## Crystals that contain niobium, calculated density, Fermi velocity, maximum zone-centre phonon frequency without LO shift and minimum optical phonon frequency

This section collects density, Fermi velocity, maximum zone-centre phonon frequency without LO shift and minimum optical phonon frequency for 6 crystals that contain niobium. All values are my own optB86b-vdW results from VASP 6.6.1.

| crystal | structure | density (g/cm³) | mean Fermi velocity (×10⁵ m/s) | max. phonon at Γ, no LO shift (cm⁻¹) | min. optical phonon at Γ (cm⁻¹) |
|---|---|---|---|---|---|
| NbAu2 | P6/mmm | 15.69 | 6.028 | 173.2 | 55 |
| NbGa2 | P6/mmm | 8.07 | 4.464 | 212.9 | 77 |
| NbTe2 | CdI2 type | 7.29 | 4.364 | 256.5 | 109 |
| NbPt2 | I4/mmm | 16.46 | 4.637 | 174.0 | 110 |
| TaNbC2 | P4/mmm | 11.00 | 8.479 | 604.1 | 177 |
| NbB2 | P6/mmm | 6.87 | 8.009 | 791.3 | 420 |

I see a general tendency for the density to decrease as the maximum zone-centre phonon frequency without LO shift increases. NbPt2 goes against this. Its maximum zone-centre phonon frequency without LO shift is higher than that of NbAu2 (174.0 cm⁻¹ against 173.2 cm⁻¹), yet its density is higher (16.46 g/cm³ against 15.69 g/cm³). At the top end of density is NbPt2 with 16.46 g/cm³. At the bottom end is NbB2 with 6.87 g/cm³.